For 10 crystals that contain indium, the table gives the band gap, mean nearest-neighbour distance and formation energy. These are calculated values, obtained with r2SCAN in VASP. The mean atomic mass is fixed by the composition, so it is given here without any calculation.

```
crystal      structure  band gap (eV)  mean nearest-neighbour distance (Å)  formation energy (eV/atom)  mean atomic mass (u)
Li2InCd          F-43m          0.000                                2.908                     -0.3625                 60.28
In6Te             R-3m          0.259                                2.792                     -0.0343                116.65
In3CuSb2Se2      P-4m2          0.000                                2.651                     -0.3523                101.18
Al2InSbAs2        Imm2          0.889                                2.544                     -0.4149                 73.40
AlIn5Sb4AsN         Pm          0.000                                2.515                     -0.1244                 98.09
AlIn3S6             R3          1.506                                2.474                     -0.8487                 56.38
Ga3InCd2S8          C2          1.528                                2.316                     -0.7965                 57.52
Be3InAs2P        P-6m2          0.000                                2.302                     -0.0817                 46.10
AlIn2SbN2         P3m1          0.000                                2.174                     -0.2612                 67.73
Zn2Ga3InO8        R-3m          2.643                                2.004                     -1.9519                 41.62
```

If we compare two crystals, the one with the larger band gap will in most cases have the lower formation energy. In6Te and Li2InCd go against this. Although In6Te has the larger band gap of the two (0.259 eV and 0.000 eV), its formation energy of -0.0343 eV/atom is higher than the -0.3625 eV/atom of Li2InCd.